Below are 6 crystals that contain barium with their band gap, effective electron mass and effective hole mass. All values were calculated with LAK using VASP 6.6.1. Relaxation of the structures was done first, with PBEsol.

\begin{tabular}{lrrrr}
\hline
crystal & structure & band gap (eV) & electron mass (mₑ) & hole mass (mₑ) \\
\hline
BaHfTiSnO6 & F-43m & 2.829 & 0.79 & 0.87 \\
BaCl2 & P-62m & 5.152 & 0.58 & 1.20 \\
BaLi4Se2I2 & P4/mmm & 1.784 & 0.55 & 0.86 \\
BaSr2Hf3O9 & P-3m1 & 4.530 & 0.49 & 1.26 \\
BaCaBr2F2 & R3m & 5.254 & 0.48 & 1.87 \\
BaZrPb2O7 & Imma & 1.008 & 0.30 & 1.00 \\
\hline
\end{tabular}

On the whole, sorting by band gap also sorts by effective hole mass, with some departures. An exception: BaHfTiSnO6, with band gap 2.829 eV, has an effective hole mass of 0.87 mₑ, while BaZrPb2O7, with band gap 1.008 eV, has 1.00 mₑ. So BaHfTiSnO6 has the larger band gap, but its effective hole mass is smaller.